Crystals of space group P-3m1: density and lattice parameter a

Below are the density and lattice parameter a of 10 crystals of space group P-3m1. All values come from PBE+D3 calculations run in VASP 6.6.1.

| crystal | density (g/cm³) | a (Å) |
|---|---|---|
| AlInCu2O4 | 5.769 | 3.08 |
| Bi2Te | 8.806 | 4.44 |
| Mg3Bi2 | 5.913 | 4.65 |
| GaIn2N3 | 8.067 | 3.21 |
| GaInCu2O4 | 6.178 | 3.16 |
| Li2Mg3Au | 4.421 | 4.64 |
| Mg3Sb2 | 4.073 | 4.55 |
| LaIn2BiO6 | 7.141 | 3.79 |
| Mg3As2 | 3.547 | 4.24 |
| Mg3P2 | 2.359 | 4.11 |

Within this table, the density does not follow the lattice parameter a in any clear way. Replacing one element with the next heavier one of its group raises the density each time: Mg3P2 2.359 g/cm³, Mg3As2 3.547 g/cm³, Mg3Sb2 4.073 g/cm³, Mg3Bi2 5.913 g/cm³. Of all entries, Bi2Te has the highest density (8.806 g/cm³) and Mg3P2 the lowest (2.359 g/cm³).